# Elastic constants C12 in crystals that contain nickel

Here we compare elastic constants C12 for 11 crystals that contain nickel. The values come from calculations with PBEsol, run in the unnamed code. One column is different. The mean atomic mass comes from the formula, not from the calculations.

| crystal | structure | C12 (GPa) | mean atomic mass (u) |
|---|---|---|---|
| NiSn2 | P-3m1 | 56.8 | 99 |
| NiCu2Pb | Heusler | 131.5 | 98 |
| Co2NiTe4 | spinel | 70.5 | 98 |
| NiAgSn | I4/mmm | 125.0 | 95 |
| ScNiSb | half-Heusler | 63.7 | 75 |
| AlNiAg | I4mm | 142.1 | 65 |
| Ti2NiMo | P4/mmm | 169.0 | 63 |
| CrNi4 | I4/m | 166.8 | 57 |
| TiNi3 | Cu3Au type | 162.9 | 56 |
| V2Ni | antifluorite | 161.0 | 54 |
| Ca2Ni2O5 | P4/mmm | 197.6 | 31 |

Elastic constant C12 spans from 56.8 GPa for NiSn2 to 197.6 GPa for Ca2Ni2O5. So Ca2Ni2O5 has the highest elastic constant C12 and NiSn2 the lowest elastic constant C12. Crystals with a higher elastic constant C12 mostly have a lower mean atomic mass. The trend is not strict. One exception is Ti2NiMo compared with V2Ni. The elastic constant C12 of Ti2NiMo is higher (169.0 GPa against 161.0 GPa). Its mean atomic mass, 63 u, is still higher than the 54 u of V2Ni.